Calculations with LAK, carried out in VASP, give the densities of states near the Fermi level of the 9 crystals of space group P3m1 that contain germanium listed below. The crystal structures had been relaxed beforehand with r2SCAN. The mean atomic mass follows from the chemical formula alone and is not a result of the calculations.

| crystal | mean atomic mass (u) | DOS within 0.2 eV of the Fermi level (states/eV per atom) |
|---|---|---|
| HfGeSnC | 95 | 0.45 |
| Ta4GeSnC4 | 96 | 0.26 |
| Ge3Pb | 106 | 0.29 |
| Ge3Sn | 84 | 0.14 |
| SnGeSiC | 58 | 0.02 |
| Pd3Pt2Si3Ge2 | 94 | 0.38 |
| NbGeSnC | 74 | 0.60 |
| TiGeSnC | 63 | 0.64 |
| GeSnPbC | 103 | 0.54 |

At one end of the range lies TiGeSnC, with a density of states near the Fermi level of 0.64 states/eV per atom. At the other lies SnGeSiC, with 0.02 states/eV per atom. No clear relation between mean atomic mass and density of states near the Fermi level appears in this table.